Table of band gaps for crystals of space group P4mm

This table gives calculated values of the band gaps for 10 crystals of space group P4mm, obtained with PBEsol in Elk. The crystal structures were relaxed beforehand with PBE. The mean atomic mass follows from the formula of each crystal and therefore does not depend on the calculations.

<table>
<tr><th>crystal</th><th>mean atomic mass (u)</th><th>band gap (eV)</th></tr>
<tr><td>La2BiClF2</td><td>93.37</td><td>0.185</td></tr>
<tr><td>CsTlBrF</td><td>109.05</td><td>2.682</td></tr>
<tr><td>Cs2Na2TeS</td><td>78.58</td><td>1.925</td></tr>
<tr><td>BaCa2AsP</td><td>64.68</td><td>1.558</td></tr>
<tr><td>SrZrO3</td><td>45.37</td><td>3.268</td></tr>
<tr><td>Ba2IBrF2</td><td>86.58</td><td>4.256</td></tr>
<tr><td>CoRuSi2</td><td>54.04</td><td>0.000</td></tr>
<tr><td>PbZrO3</td><td>69.28</td><td>2.142</td></tr>
<tr><td>HfPbO3</td><td>86.74</td><td>2.158</td></tr>
<tr><td>NiPtRu2</td><td>113.98</td><td>0.000</td></tr>
</table>

Knowing the mean atomic mass of a crystal in this table does not allow a useful estimate of its band gap.